# Young's modulus and maximum zone-centre phonon frequency without LO shift of crystals of three elements

The table below gives the Young's modulus and maximum zone-centre phonon frequency without LO shift of 15 crystals of three elements. All values come from LDA calculations carried out in CP2K 2026.2.

```
crystal   structure  Young's modulus (GPa)  max. phonon at Γ, no LO shift (cm⁻¹)
HgCdTe2        P3m1                  38.72                                151.51
ZnCdSe2       P-4m2                  39.79                                213.09
GeBi2Se4       R-3m                  50.03                                201.21
ZnHgS2         P3m1                  63.79                                338.32
GaIn2Sb3       P3m1                  63.90                                210.12
GeSn6C           Pm                  67.66                                567.07
Bi2SbSe3       P3m1                  68.25                                186.61
MoSnSe4        P2/m                  70.27                                252.71
BiSb3Se6        R3m                  74.34                                206.37
Ge2SnS3        P3m1                  79.51                                261.89
TiMoS4        P-6m2                  83.87                                449.23
Al2SbAs      Pmn2_1                  92.97                                369.12
AlInS3          R32                 101.69                                378.78
Al4As3P         R3m                 111.84                                440.45
B2PN           P3m1                 472.61                                988.66
```

On the whole, the maximum zone-centre phonon frequency without LO shift grows with the Young's modulus, although the trend admits exceptions. BiSb3Se6 and ZnHgS2 depart from the trend. With a Young's modulus of 74.34 GPa, BiSb3Se6 exceeds ZnHgS2 (63.79 GPa), yet the maximum zone-centre phonon frequency without LO shift of BiSb3Se6, 206.37 cm⁻¹, is lower than that of ZnHgS2, 338.32 cm⁻¹. Among these crystals, B2PN has the highest Young's modulus, 472.61 GPa, and HgCdTe2 the lowest, 38.72 GPa. The Young's modulus hardly separates GeSn6C from Bi2SbSe3 (67.66 GPa against 68.25 GPa), but the maximum zone-centre phonon frequency without LO shift does: 567.07 cm⁻¹ for GeSn6C, 186.61 cm⁻¹ for Bi2SbSe3.